Calculations with PBEsol in VASP were carried out for 10 crystals of space group C2/m that contain oxygen. The table lists the resulting Poisson's ratio, maximum zone-centre phonon frequency without LO shift, static permittivity and bulk modulus.

| crystal | Poisson's ratio | max. phonon at Γ, no LO shift (cm⁻¹) | static relative permittivity | bulk modulus (GPa) |
|---|---|---|---|---|
| Lu2Si2O7 | 0.31 | 1088.2 | 8.94 | 153.7 |
| HfGeO4 | 0.40 | 913.0 | 14.61 | 154.8 |
| Sr4TiSnO8 | 0.28 | 788.5 | 25.94 | 127.9 |
| ScGaO3 | 0.31 | 720.7 | 13.45 | 152.8 |
| PbGeO3 | 0.39 | 696.5 | 17.41 | 77.7 |
| Li2AlGaO4 | 0.23 | 632.3 | 13.43 | 140.7 |
| Sc2O3 | 0.34 | 664.6 | 20.07 | 155.5 |
| Ga2O3 | 0.31 | 732.6 | 11.83 | 169.3 |
| Ba2Nb2O7 | 0.37 | 883.1 | 8.41 | 54.5 |
| Ba2LaNbO6 | 0.35 | 752.6 | 48.73 | 130.1 |

No clear relation between the bulk modulus and the Poisson's ratio was found in this table. Similar bulk modulus did not mean similar Poisson's ratio here: Sr4TiSnO8 and Ba2LaNbO6 had 127.9 GPa and 130.1 GPa, but 0.28 and 0.35. Of all entries, Ga2O3 had the highest bulk modulus (169.3 GPa) and Ba2Nb2O7 the lowest (54.5 GPa). The 3 crystals that contain gallium had a mean bulk modulus of 154.3 GPa, the others one of 122.0 GPa.